## Electron affinity, minimum direct gap and ionisation energy of films with (111) faces that contain silicon

Below are 6 films with (111) faces that contain silicon, each with its electron affinity, minimum direct gap and ionisation energy as calculated with r2SCAN in VASP. The crystal structures were relaxed beforehand with PBEsol, a different method from the one used here.

```
crystal     crystal structure                              film  electron affinity (eV)  minimum direct gap (eV)  ionisation energy (eV)
Mg2Si(111)       antifluorite                            18.3 Å                   2.682                     1.45                   3.327
Si3F(111)                   –   9 Å, H-capped, F at the surface                   5.793                     1.63                   6.900
Si3Br(111)                  –  9 Å, H-capped, Br at the surface                   4.441                     1.85                   5.541
Si3Cl(111)                  –  9 Å, H-capped, Cl at the surface                   4.750                     1.87                   5.905
Si(111)               diamond                  12.6 Å, H-capped                   3.740                     2.07                   4.933
Si3H(111)                   –   9 Å, H-capped, H at the surface                   3.631                     2.18                   4.971
```

The minimum direct gap ranges from 1.45 eV for Mg2Si(111) up to 2.18 eV for Si3H(111). Knowing the minimum direct gap of a crystal in this table tells us little about its electron affinity.